**Volume per atom and density for a set of crystals of space group Cmc2_1**

For 11 crystals of space group Cmc2_1, the volume per atom and density were computed with PBE, using the unnamed code. The results are given in the table. The mean atomic mass is included for reference. It is fixed by the formula, not computed.

```
crystal	volume per atom (Å³)	density (g/cm³)	mean atomic mass (u)
ScB2P3	15.0	2.949	26.58
Be2CdTe3	26.4	5.374	85.54
Si2Bi2Se	31.7	5.798	110.62
Zn2BeO3	10.2	5.095	31.29
Be3Te2S	19.6	4.427	52.38
In2Te2O	33.6	4.948	100.17
Mg2BeS3	19.8	2.147	25.63
Ga2InN3	13.0	6.294	49.38
AlB2Sb3	21.7	5.270	68.98
ZnBe2O3	8.4	4.310	21.90
YAl2N3	12.7	4.045	30.82
```

The mean atomic mass and the volume per atom tend to go together in this table: a higher mean atomic mass usually comes with a larger volume per atom. Compare Zn2BeO3 with Mg2BeS3. Although Zn2BeO3 has the higher mean atomic mass (31.29 u versus 25.63 u), its volume per atom of 10.2 Å³ is smaller than the 19.8 Å³ of Mg2BeS3. Averaged over the 3 crystals that contain tellurium, the volume per atom is 26.5 Å³. For the remaining crystals the mean is 16.6 Å³.